Calculations with PBE in VASP provided the mean nearest-neighbour distance and density of states near the Fermi level for the 7 crystals of three elements in the following table. The mean atomic mass is not a result of the calculations but follows directly from the formula.

```
crystal    structure  mean nearest-neighbour distance (Å)  mean atomic mass (u)  DOS within 0.2 eV of the Fermi level (states/eV per atom)
LiAg2Pb      Heusler                                 2.98                107.47                                                      0.254
Ta3NbC4       P4/mmm                                 2.23                 85.47                                                      0.336
ZrHfGe2         Pmmn                                 2.75                103.74                                                      0.392
Zn3Ni3Sn2       Pmm2                                 2.57                 76.20                                                      0.447
Ti2AlN      P6_3/mmc                                 2.27                 34.18                                                      0.478
NiCuP          P-62m                                 2.37                 51.07                                                      0.520
Ni3AgBi        P-6m2                                 2.51                 98.59                                                      0.767
```

For mean nearest-neighbour distance, the extremes are LiAg2Pb with 2.98 Å and Ta3NbC4 with 2.23 Å. Crystals with a larger mean nearest-neighbour distance mostly have a higher mean atomic mass as well. For NiCuP and Ta3NbC4, the tendency is reversed. Although NiCuP has the larger mean nearest-neighbour distance (2.37 Å against 2.23 Å), its mean atomic mass of 51.07 u is lower than that of Ta3NbC4, 85.47 u.